Effective electron mass, minimum direct gap and volume per atom of crystals that contain niobium

Calculated values of effective electron mass, minimum direct gap and volume per atom are given below for 6 crystals that contain niobium. All were obtained with PBEsol using the unnamed code.

```
crystal     structure  electron mass (mₑ)  minimum direct gap (eV)  volume per atom (Å³)
Li2NbSbO6        P4/m                0.35                    2.391                11.212
LaNbO4         Pmc2_1                1.97                    2.945                13.562
CsLiTaNbO6        R3m                1.03                    2.802                13.401
NaNbO3            R3c                0.85                    2.725                11.929
Na3NbO8         I-42m                2.21                    2.753                12.367
ScNbPb2O6       Fm-3m                0.27                    2.518                13.266
```

Crystals with a larger minimum direct gap tend to have a larger volume per atom as well. Against this trend, the volume per atom of NaNbO3 (11.929 Å³) is smaller than that of ScNbPb2O6 (13.266 Å³), even though the minimum direct gap of NaNbO3 (2.725 eV) is larger than that of ScNbPb2O6 (2.518 eV).